We calculated the surface energy, work function and density of states near the Fermi level of 7 films that contain vanadium. The method was r2SCAN, and the program was GPAW 26.7.0. The results fill the table below.

```
crystal        crystal structure    film  surface energy (J/m²)  work function (eV)  DOS within 0.2 eV of the Fermi level (states/eV per atom)
TaVRu2(110)               P4/mmm  10.3 Å                   2.78               4.677                                                        1.0
V2AsC(11-20)            P6_3/mmc   4.6 Å                   2.26               4.405                                                        0.9
NbVC(11-20)                 P3m1   4.5 Å                   3.19               3.476                                                        0.8
V2SiC(11-20)                R-3m   5.7 Å                   2.33               3.924                                                        0.7
VWSi2Ge2(110)             P4/mmm   4.6 Å                   1.77               4.522                                                        0.7
VC(001)                rock salt  22.6 Å                   1.28               4.244                                                        0.5
VMoN2(10-10)               P-3m1   4.8 Å                   2.17               4.543                                                        0.5
```

There is a clear trend. A higher density of states near the Fermi level tends to come with a higher surface energy. A few crystals may break it. Not every crystal fits. TaVRu2(110) has a higher density of states near the Fermi level than NbVC(11-20), 1.0 states/eV per atom against 0.8 states/eV per atom. Yet its surface energy is lower, 2.78 J/m² against 3.19 J/m².